Calculated formation energy, maximum atomic spin moment and lattice parameter a for crystals of space group P4_2nm that contain fluorine

We calculate the formation energy, maximum atomic spin moment and lattice parameter a of 8 crystals of space group P4_2nm that contain fluorine with PBE+U, running VASP, and collect the results in this table. Unlike the other columns, the mean atomic mass follows from the formula rather than from the calculations.

```
crystal   formation energy (eV/atom)  mean atomic mass (u)  max. spin moment of an atom (μB)  a (Å)
LiNiPtF6                      -2.133                    42                              1.83   4.68
MnNiAgF6                      -2.248                    37                              4.31   4.92
VCuAgF6                       -2.273                    37                              1.84   4.97
VNiCuF6                       -2.442                    32                              2.20   4.80
LiCoNiF6                      -2.494                    27                              3.26   4.65
NaCrHgF6                      -2.623                    43                              2.92   5.09
LiCrCuF6                      -2.672                    26                              2.90   4.66
NaMnCoF6                      -2.693                    28                              3.88   4.85
```

Crystals with a larger lattice parameter a mostly have a higher mean atomic mass as well. Compare NaMnCoF6 with LiNiPtF6: NaMnCoF6 has a larger lattice parameter a (4.85 Å against 4.68 Å), and still its mean atomic mass is lower (28 u against 42 u). For the 3 crystals that contain lithium, the lattice parameter a averages 4.66 Å, compared with 4.93 Å for the rest. At 5.09 Å, the lattice parameter a of NaCrHgF6 is the largest in the table. LiCoNiF6 sits at the other end with 4.65 Å. These calculations do not show whether all of these crystals can be made, and some exist only on paper.